### Poisson's ratio, transverse speed of sound and bulk modulus of crystals of space group P-3m1

The table lists Poisson's ratio, transverse speed of sound and bulk modulus for 14 crystals of space group P-3m1. All values were calculated with PET-OMat-S in UPET.

| crystal | Poisson's ratio | transverse speed of sound (km/s) | bulk modulus (GPa) |
|---|---|---|---|
| CrMoN2 | 0.2232 | 4.8 | 269.2 |
| Zr4Al2CN | 0.2258 | 3.9 | 123.3 |
| BaSr2Fe3O9 | 0.2260 | 3.8 | 121.8 |
| HfTi3AlN3 | 0.2284 | 4.3 | 188.3 |
| Ge3C | 0.2338 | 2.9 | 68.5 |
| ZrTa5C6 | 0.2406 | 3.8 | 292.1 |
| HfTa5C6 | 0.2442 | 3.6 | 298.5 |
| TiTa5C6 | 0.2526 | 3.8 | 304.1 |
| ZrTi2WN4 | 0.2602 | 4.2 | 264.4 |
| Cs3As2I9 | 0.2628 | 0.9 | 6.1 |
| TiTaN2 | 0.2745 | 3.8 | 279.4 |
| MnNiP2 | 0.2819 | 3.6 | 148.0 |
| AlFe2Sn | 0.2950 | 2.9 | 136.3 |
| Lu2MgC2 | 0.3178 | 2.3 | 111.7 |

Lu2MgC2 has the highest Poisson's ratio in the table, at 0.3178. CrMoN2 has the lowest, at 0.2232. As a tendency, a higher transverse speed of sound goes with a lower Poisson's ratio.

TiTaN2 and Ge3C go against the tendency. The transverse speed of sound is higher for TiTaN2, at 3.8 km/s against 2.9 km/s. Its Poisson's ratio is still higher, at 0.2745 against 0.2338. Along TiTa5C6 0.2526, ZrTa5C6 0.2406, HfTa5C6 0.2442, only one element changes, going down its group. The Poisson's ratio rises at some steps and falls at others.